Table of films with (010) faces with work function and density of states near the Fermi level

The table lists 13 films with (010) faces. For each crystal it gives the work function and density of states near the Fermi level. All values were calculated with PBEsol in SIESTA 5.4.2.

```
crystal            crystal structure                     film  work function (eV)  DOS within 0.2 eV of the Fermi level (states/eV per atom)
ZrHf2C3(010)                    Immm                    9.3 Å               3.863                                                      0.156
HfVO4(010)                      Cmmm                    6.6 Å               4.958                                                      0.298
FeB4(010)                       Pnnm                    7.9 Å               5.836                                                      0.331
LiBi2(010)                      Cmcm                   22.9 Å               3.792                                                      0.364
HfPtSi2(010)                  Pmn2_1                   17.1 Å               3.510                                                      0.367
ZrTiN2(010)                     Pmmn                    6.6 Å               2.416                                                      0.373
La2Sc4Pt9Si6(010)                  –  13 Å, La at the surface               2.006                                                      0.377
Sc4Hf2Pt9Si6(010)                  –  13 Å, Hf at the surface               3.995                                                      0.378
ZrHf2WC4(010)                   C2/m                    6.4 Å               3.406                                                      0.427
TiSi(010)                       Cmmm                    4.1 Å               3.464                                                      0.569
MgCu2O3(010)                    Pmmn                    9.3 Å               5.490                                                      0.632
CoCuSiGe(010)                 Pmc2_1                    5.7 Å               4.029                                                      0.769
ZrHfNi2(010)                       –  10 Å, Hf at the surface               3.443                                                      0.896
```

The highest density of states near the Fermi level belongs to ZrHfNi2(010), with 0.896 states/eV per atom. The lowest belongs to ZrHf2C3(010), with 0.156 states/eV per atom. No clear link between the density of states near the Fermi level and the work function appears in this table. The density of states near the Fermi level hardly differs between ZrTiN2(010) and Sc4Hf2Pt9Si6(010). It is 0.373 states/eV per atom and 0.378 states/eV per atom. The work function is clearly different, at 2.416 eV and 3.995 eV.